# Density of states near the Fermi level and Fermi velocity across crystals of space group Imm2

Using VASP with r2SCAN, the density of states near the Fermi level and Fermi velocity were calculated for 7 crystals of space group Imm2, and the results are collected below. The crystal structures had been relaxed beforehand with PBE. The mean atomic mass requires no calculation beyond the formula and is given for reference.

```
crystal	DOS within 0.2 eV of the Fermi level (states/eV per atom)	mean Fermi velocity (×10⁵ m/s)	mean atomic mass (u)
TaAl3	0.355	7.14	65.47
Al2NiCu	0.385	6.66	44.05
AlNiCu	0.452	6.43	49.74
CoIrRu	1.041	4.10	117.41
VWN2	0.517	3.92	65.70
Nb2CN	0.500	3.52	52.96
CoNiCu	1.008	2.78	60.39
```

Fermi velocity and density of states near the Fermi level broadly run against each other in this set, with a higher Fermi velocity usually matched by a lower density of states near the Fermi level. The tendency does not hold for CoIrRu and Nb2CN. Although CoIrRu has a higher Fermi velocity (4.10 ×10⁵ m/s, against 3.52 ×10⁵ m/s for Nb2CN), its density of states near the Fermi level of 1.041 states/eV per atom is higher than the 0.500 states/eV per atom of Nb2CN. Averaged over the 3 crystals that contain aluminium, the density of states near the Fermi level is 0.397 states/eV per atom. For the remaining crystals the mean is 0.766 states/eV per atom.